### Elastic constant C33 and maximum zone-centre phonon frequency without LO shift for a set of crystals that contain zirconium

Listed below are the elastic constant C33 and maximum zone-centre phonon frequency without LO shift of 17 crystals that contain zirconium, as calculated with MACE-MPA-0 in MACE 0.3.16. The column for mean atomic mass comes straight from the formula of each crystal, not from the calculations.

```
crystal,structure,mean atomic mass (u),C33 (GPa),"max. phonon at Γ, no LO shift (cm⁻¹)"
Zr2HfSiO8,I-4m2,43,405.3,905
Ca2ZrHfO6,P4/mmm,45,339.6,828
ZrHfVGeO8,I-4,43,293.3,742
ZrHf2NbO8,R3m,56,319.8,607
ZrTi2NbN4,P4mm,42,430.0,570
LuZrN2,R-3m,74,421.7,554
Zr5C2N3,I4/mmm,52,512.6,533
Zr2HfCN2,P-3m1,67,431.9,519
ZrTa2SiC2,P-3m1,84,268.2,498
ZrCr4N5,R-3m,37,247.9,463
ZrTaSiC,R3m,78,120.8,438
ZrWN,P3m1,96,325.8,350
ZrSiS,P4/nmm,50,254.2,330
Ba2ZrHfAs4,P4mm,106,67.4,262
Zr2HfTiSe8,P-42m,87,124.2,242
ZrTiGe,I4/mmm,71,269.5,235
Zr2NiPtSn2,R3m,112,218.8,211
```

- Across the table, a higher elastic constant C33 is mostly found in crystals whose maximum zone-centre phonon frequency without LO shift is higher.
- Against this tendency, Ca2ZrHfO6 has a higher maximum zone-centre phonon frequency without LO shift than Zr5C2N3 (828 cm⁻¹ against 533 cm⁻¹) but a lower elastic constant C33 (339.6 GPa against 512.6 GPa).
- Averaged over the 6 crystals that contain nitrogen, the elastic constant C33 is 395.0 GPa, against 243.7 GPa for the rest.

Whether every crystal listed here can actually be made is not something these calculations show, and some are known only on paper.